Take 20 crystals of three elements. Their net spin moment per atom and volume per atom, as listed below, were obtained from PBE+U calculations in VASP 6.6.1. Keep in mind that the mean atomic mass is not computed. It is fixed by the formula.

```
crystal    structure  net moment per atom (μB)  volume per atom (Å³)  mean atomic mass (u)
NiAg4O3         C2/c                       0.0                 15.25                    67
K3Ni2O4         Cmcm                       0.0                 16.71                    33
InFeO2          Fddd                       0.0                 12.75                    51
RbCr3F10        Pmma                       0.0                 13.36                    31
Eu2PbBi2        Ibam                       0.0                 39.95                   186
MnFeF5          C2/c                       0.0                 13.72                    29
K2Ni3O4         C2/c                       0.0                 14.68                    35
Fe4As2O9      P2_1/c                       0.0                 13.40                    34
VSn2O4      P4_2/mbc                       0.1                 15.69                    50
Cr2Te2O9        Fdd2                       0.2                 13.66                    39
NaFe11O17         Cm                       0.2                 12.92                    31
NiPd2F6         Cmce                       0.2                 14.15                    43
Ba2CrO4         Pnma                       0.3                 17.54                    56
GdCd2Pt9      P4/mbm                       0.6                 18.14                   178
EuAl7Ge3        R-3c                       0.7                 20.11                    51
EuZnCl4         Pnna                       1.2                 26.92                    60
Eu5Nb4O15      P-3m1                       1.5                 13.83                    57
BaMn5O7       P6_3mc                       1.8                 14.06                    40
Eu2FeC4         Ibam                       1.8                 15.37                    58
SrEu4O5         I4/m                       2.8                 17.36                    78
```

In the table, Eu2PbBi2 has the largest volume per atom. That value is 39.95 Å³. At the other end sits InFeO2, with 12.75 Å³. The mean atomic mass and the volume per atom tend to move together. A higher mean atomic mass usually comes with a larger volume per atom. There can be exceptions. Not every pair follows this. For InFeO2, the mean atomic mass is 51 u, above the 33 u of K3Ni2O4. But the volume per atom of InFeO2 is 12.75 Å³, which is smaller than the 16.71 Å³ of K3Ni2O4.